Minimum direct gaps of crystals that contain zirconium

For 13 crystals that contain zirconium, the minimum direct gaps were calculated with PW91. The calculations were run in Quantum ESPRESSO, and the results are collected in the table below. The structures were not relaxed at the level used here. They were relaxed beforehand with PBEsol. The column of mean atomic masses is derived from the formula, not from the calculations.

```
crystal     structure  minimum direct gap (eV)  mean atomic mass (u)
ZrHfO4          P-4m2                      4.4                  55.6
ZrHfO4           Pban                      4.4                  55.6
ZrHfO4         I4_1/a                      4.3                  55.6
ZrO2         P4_2/nmc                      4.2                  41.1
La2Zr2O7        Fd-3m                      4.0                  52.0
PbZrO3           Pnma                      2.7                  69.3
PbZrO3           P4mm                      2.7                  69.3
Ba3ZrTi2O9       Cmm2                      2.5                  49.5
ZrSi2SnO8        Immm                      2.5                  32.8
Ba2ZrTiO6       Fm-3m                      2.4                  51.0
ZrTi3O8         P-4m2                      2.3                  30.2
ZrHfS4         P4/nbm                      0.8                  66.3
ZrHfSe4        P4/nbm                      0.4                  97.6
```

The mean atomic mass and the minimum direct gap appear to vary independently of each other within this set.